Crystals of four elements compared by minimum direct gaps

The table lists the minimum direct gaps of 13 crystals of four elements, calculated with HSE12s in VASP 6.6.1. The geometries come from an earlier relaxation with r2SCAN. The column of mean atomic mass is taken from the formula alone.

```
crystal            mean atomic mass (u)  minimum direct gap (eV)
Ge5SnTeSe5 (P3m1)                  83.7                    0.723
ZnBeSn2As4 (I-4)                   76.4                    1.219
GaInAsN (Pmc2_1)                   68.4                    0.433
ZnIn4P4S (R3m)                     68.1                    1.405
Ba2TiSnS6 (P4mm)                   63.4                    0.650
Al2AgAuO4 (P-6m2)                  52.9                    2.922
La2AlInO6 (R-3)                    51.6                    6.336
AlGaIn2N4 (P3m1)                   47.8                    1.666
La2AlGaO6 (R-3)                    47.1                    6.126
La2ScAlO6 (R-3)                    44.6                    6.366
Y2AlGaN4 (P3m1)                    41.3                    2.987
Sc2AlGaN4 (P3m1)                   30.3                    4.100
LiAl2AgO4 (P-6m2)                  29.1                    4.743
```

The minimum direct gap is largest for La2ScAlO6, at 6.366 eV, and smallest for GaInAsN, at 0.433 eV. Broadly, mean atomic mass and minimum direct gap run opposite, so a higher mean atomic mass usually means a smaller minimum direct gap. Compare La2AlInO6 and Y2AlGaN4: the mean atomic mass is 51.6 u against 41.3 u, so higher for La2AlInO6, but the minimum direct gap of La2AlInO6, 6.336 eV, is larger than the 2.987 eV of Y2AlGaN4.